The table below holds 10 crystals that contain indium. Its columns give the band gaps. The values come from calculations with SCAN in GPAW 26.7.0. These calculations use structures that were relaxed with PBE. The mean atomic mass follows from the formula, not from the calculations.

```
crystal,structure,band gap (eV),mean atomic mass (u)
AlInSbAs,Pmm2,0.227,85
InAgPCl,P-6m2,0.000,72
InAuSn2,Heusler,0.000,137
GaInSb2,P3m1,0.000,107
GaInP2,P3m1,0.813,62
Al3InB2N6,P3m1,1.319,25
ScInN2,R-3m,2.316,47
GaInN2,P3m1,0.486,53
Ga2InBSb4,P3m1,0.000,94
GaInAs2,P3m1,0.000,84
```

Crystals with a higher mean atomic mass mostly have a smaller band gap. This is a tendency, not a strict rule. One exception is AlInSbAs against InAgPCl. AlInSbAs has the higher mean atomic mass (85 u against 72 u). Yet its band gap is larger: 0.227 eV against 0.000 eV.